## Crystals of space group F-43m: maximum atomic spin moment and Fermi velocity

What follows is a table of 11 crystals of space group F-43m, each given with its maximum atomic spin moment and Fermi velocity. None of these figures was measured: they come from calculations with LDA, carried out in FLEUR MaX-R8.1. Relaxation of the crystal structures preceded these calculations and was carried out with PBEsol. Whether all of these crystals can be prepared is not something these calculations can settle, and several of them have so far existed only in theory.

```json
[
  {"crystal": "TaCoW2", "max. spin moment of an atom (μB)": 0.94, "mean Fermi velocity (×10⁵ m/s)": 2.774},
  {"crystal": "Fe2NiSi", "max. spin moment of an atom (μB)": 2.32, "mean Fermi velocity (×10⁵ m/s)": 2.491},
  {"crystal": "AlCu2Mo", "max. spin moment of an atom (μB)": 0.00, "mean Fermi velocity (×10⁵ m/s)": 2.006},
  {"crystal": "MnCoAgGe", "max. spin moment of an atom (μB)": 3.22, "mean Fermi velocity (×10⁵ m/s)": 3.291},
  {"crystal": "Mn2CoGe", "max. spin moment of an atom (μB)": 2.41, "mean Fermi velocity (×10⁵ m/s)": 1.249},
  {"crystal": "NiCu2Pt", "max. spin moment of an atom (μB)": 0.00, "mean Fermi velocity (×10⁵ m/s)": 2.086},
  {"crystal": "MnNiRhSn", "max. spin moment of an atom (μB)": 3.44, "mean Fermi velocity (×10⁵ m/s)": 3.845},
  {"crystal": "MnFeAgGe", "max. spin moment of an atom (μB)": 3.06, "mean Fermi velocity (×10⁵ m/s)": 3.530},
  {"crystal": "MnAgPtGe", "max. spin moment of an atom (μB)": 3.62, "mean Fermi velocity (×10⁵ m/s)": 5.241},
  {"crystal": "MnNiAgGe", "max. spin moment of an atom (μB)": 3.47, "mean Fermi velocity (×10⁵ m/s)": 4.488},
  {"crystal": "MnCoRhGe", "max. spin moment of an atom (μB)": 3.22, "mean Fermi velocity (×10⁵ m/s)": 4.443}
]
```

The highest Fermi velocity in the table belongs to MnAgPtGe (5.241 ×10⁵ m/s), the lowest to Mn2CoGe (1.249 ×10⁵ m/s). There is a general tendency for the maximum atomic spin moment to be larger where the Fermi velocity is higher. The trend fails for TaCoW2 against Mn2CoGe: TaCoW2 leads in Fermi velocity (2.774 ×10⁵ m/s against 1.249 ×10⁵ m/s), but its maximum atomic spin moment is smaller (0.94 μB against 2.41 μB). For the 4 members of the table that contain silver, the mean Fermi velocity comes to 4.138 ×10⁵ m/s. The other crystals reach a mean of 2.699 ×10⁵ m/s.